### Computed elastic constant C44, maximum zone-centre phonon frequency without LO shift, basal-plane Drude plasma energy and shear modulus for crystals of four elements

Calculation setup: PBEsol, code unnamed. The table gives elastic constant C44, maximum zone-centre phonon frequency without LO shift, basal-plane Drude plasma energy and shear modulus for 15 crystals of four elements.

```
crystal     structure  C44 (GPa)  max. phonon at Γ, no LO shift (cm⁻¹)  basal-plane Drude plasma energy (eV)  shear modulus (GPa)
Sr2NiCuAs2      P-6m2      37.06                                 233.9                                 4.028                41.32
Ni2Ir2SiGe       P4mm      46.16                                 437.0                                 3.257                59.70
Zr2Nb2CN         P4mm      62.17                                 562.5                                 4.997                84.92
HfTaNbRu3        P4mm      84.39                                 212.9                                 4.389                80.07
VWPC              R3m     101.28                                 704.1                                 4.391               111.86
ZrMo2CN2         P3m1     114.35                                 659.8                                 5.919               115.13
CoCuRhMo        I-4m2     131.57                                 249.5                                 5.128                93.24
Nb2W2CN          P4mm     151.02                                 650.5                                 5.552               175.82
TaWMoN3            R3     164.04                                 561.0                                 6.017               202.62
Zr2HfCN2        P-3m1     196.67                                 596.5                                 7.066               174.85
TaWMoP3            R3     199.51                                 410.4                                 4.338               139.71
HfWMoC3          P3m1     203.61                                 669.1                                 5.356               167.39
Ti2MoCN2         P3m1     209.79                                 676.9                                 6.097               185.21
Hf2TaC2N         P3m1     216.83                                 635.3                                 5.803               193.00
Hf2NbCN2        P-3m1     222.93                                 646.8                                 6.745               185.95
```

Basal-plane Drude plasma energy ranges from 3.257 eV for Ni2Ir2SiGe to 7.066 eV for Zr2HfCN2. There is a positive tendency between basal-plane Drude plasma energy and shear modulus. Where the basal-plane Drude plasma energy is higher, the shear modulus is mostly higher too. Compare Zr2HfCN2 with Hf2TaC2N: basal-plane Drude plasma energy 7.066 eV against 5.803 eV, so Zr2HfCN2 has the higher basal-plane Drude plasma energy. Its shear modulus, 174.85 GPa, is still lower than the 193.00 GPa of Hf2TaC2N. Another case of this kind concerns Zr2Nb2CN and TaWMoP3. Of the two, Zr2Nb2CN has the higher basal-plane Drude plasma energy, 4.997 eV as opposed to 4.338 eV, whereas its shear modulus is lower: 84.92 GPa against 139.71 GPa for TaWMoP3. Splitting the table, the 8 crystals that contain nitrogen average 6.024 eV in basal-plane Drude plasma energy, against 4.412 eV for all others.